## Crystals of space group R3m: volumes per atom

For 17 crystals of space group R3m, the volumes per atom listed here come from calculations with PET-OMAD-S, carried out in UPET. One column stands apart: the mean atomic mass is read off the formula, not obtained from the calculations.

| crystal | mean atomic mass (u) | volume per atom (Å³) |
|---|---|---|
| Si5C2 | 23 | 14.64 |
| B2AsN | 28 | 9.68 |
| YSc4Al2N7 | 30 | 10.76 |
| TaSi4C5 | 35 | 11.09 |
| MgZn4O5 | 37 | 11.82 |
| ScGa2InN4 | 44 | 10.65 |
| Si7Pb | 50 | 22.03 |
| Ga7AsP6 | 53 | 20.46 |
| ZnGeSeC | 57 | 16.27 |
| GeSnCS | 59 | 18.91 |
| Ti3Co7Mo3 | 65 | 12.27 |
| AlTlPN | 69 | 17.14 |
| Ga4In3As5P2 | 76 | 24.27 |
| In4As3N | 87 | 24.84 |
| In2NiCu2Ag3 | 92 | 15.53 |
| SbAs | 98 | 25.01 |
| InAuTe2 | 142 | 32.92 |

- B2AsN has the smallest volume per atom in the table (9.68 Å³), and InAuTe2 the largest (32.92 Å³).
- There is a general trend linking the two properties. Crystals whose volume per atom is larger mostly have a mean atomic mass that is higher too.
- The comparison between Si5C2 and ScGa2InN4 breaks the pattern. The volume per atom is 14.64 Å³ for Si5C2 and 10.65 Å³ for ScGa2InN4, but the mean atomic mass of Si5C2, 23 u, is lower than the 44 u found for ScGa2InN4.
- A second exception involves Si7Pb and In2NiCu2Ag3: Si7Pb has the larger volume per atom, 22.03 Å³ against 15.53 Å³, yet its mean atomic mass is lower, at 50 u compared with 92 u for In2NiCu2Ag3.
- Averaged over the 5 crystals that contain indium, the volume per atom comes to 21.64 Å³. The remaining crystals average 15.84 Å³.

These calculations say nothing about whether each crystal can be made in practice, and a few of them have so far existed only on paper.